## Worked example: net spin moments per atom of crystals of four elements

Here we look at 15 crystals of four elements. Their net spin moments per atom, given in the table, come from calculations with PBEsol carried out in CP2K 2026.2. The crystal structures used here had been relaxed beforehand with another method, PBE+D3(BJ). Only the mean atomic mass does not stem from the calculations, since the formula already determines it.

```
crystal            net moment per atom (μB)  mean atomic mass (u)
NbFeW2S8 (P3m1)                       0.000                 64.41
ReMoSe3S (P3m1)                       0.000                 91.86
NbReMo2S8 (P-6m2)                     0.000                 60.62
Ti2ReMoS8 (P3m1)                      0.000                 52.86
TiReMo2S8 (P3m1)                      0.025                 56.87
NbReW2S8 (P3m1)                       0.027                 75.27
TiReW2S8 (P3m1)                       0.029                 71.52
ReMoSe2S2 (P3m1)                      0.038                 84.04
Re2TeSe2S (P-3m1)                     0.050                115.00
TiMoTeS3 (P3m1)                       0.051                 61.27
VSbI4Cl4 (Pmmm)                       0.084                 82.21
NbMnW2S8 (P3m1)                       0.094                 64.33
VMoSe3S (P3m1)                        0.144                 69.31
Hf2V2SeS7 (P3m1)                      0.173                 63.52
VPtSe3S (P3m1)                        0.213                 85.83
```

No clear connection between the mean atomic mass and the net spin moment per atom can be read from these values. A similar mean atomic mass does not guarantee a similar net spin moment per atom. For NbFeW2S8 and Hf2V2SeS7 the mean atomic mass is 64.41 u and 63.52 u, but the net spin moment per atom is 0.000 μB and 0.173 μB.

We should add that calculations like these do not establish that all of the crystals can be made. Some of them exist only on paper.